Crystals that contain sodium: minimum direct gap and effective electron mass

The numbers below are calculated, not measured. They give minimum direct gap and effective electron mass for 6 crystals that contain sodium, from PBEsol runs in CP2K. The structures were relaxed with PBE before these calculations. The mean atomic mass column comes straight from the formula, not from the calculations.

| crystal | structure | minimum direct gap (eV) | mean atomic mass (u) | electron mass (mₑ) |
|---|---|---|---|---|
| NaTeH6O6F | R3 | 3.5 | 18.1 | 0.719 |
| Na3TaH6O7 | R3 | 4.5 | 21.6 | 0.532 |
| NaS | P-62m | 1.5 | 27.5 | 0.371 |
| KNaBr2F8 | I422 | 2.9 | 31.2 | 1.210 |
| NaBiSeS | Pmn2_1 | 0.8 | 85.8 | 0.296 |
| RbNaAu6S4 | Cm | 1.1 | 118.2 | 0.351 |

Of all these crystals, Na3TaH6O7 has the largest minimum direct gap and NaBiSeS the smallest. The values are 4.5 eV and 0.8 eV. Crystals with a higher mean atomic mass mostly have a smaller minimum direct gap. It's a tendency, not a rule. NaTeH6O6F and Na3TaH6O7 are a counterexample. With 21.6 u against 18.1 u, Na3TaH6O7 has the higher mean atomic mass. But its minimum direct gap is larger: 4.5 eV, against 3.5 eV for NaTeH6O6F. The calculations say nothing about whether each crystal can be made. Some of them exist only on paper.